**Table of formation energy, band gap and lattice parameter a for crystals of space group P2 that contain silicon**

Calculated values of formation energy, band gap and lattice parameter a are given below for 11 crystals of space group P2 that contain silicon. All calculations were performed with PBEsol in the unnamed code.

| crystal | formation energy (eV/atom) | band gap (eV) | a (Å) |
|---|---|---|---|
| Zr2HfSi3O12 | −3.0201 | 4.79 | 5.867 |
| TiSi3Sn2O12 | −2.3669 | 3.39 | 5.740 |
| Na6WSiO8 | −2.0596 | 3.06 | 5.274 |
| HfSiSn2O8 | −2.3536 | 2.45 | 4.634 |
| SiGeSn2O8 | −1.9507 | 2.04 | 4.518 |
| SiSn2PbO8 | −1.6720 | 0.79 | 4.622 |
| HfMn3Fe3Si6 | −0.5849 | 0.00 | 4.832 |
| ZrTaWMoSi8 | −0.4898 | 0.00 | 6.009 |
| HfMn3Fe3SiGe5 | −0.3634 | 0.00 | 4.941 |
| ZrTaNbSi6 | −0.6355 | 0.00 | 4.813 |
| ZrTiWSi6 | −0.5741 | 0.00 | 4.751 |

ZrTaWMoSi8 shows the largest lattice parameter a of the table and SiGeSn2O8 the smallest. Within this set, the band gap and the lattice parameter a vary without a clear connection.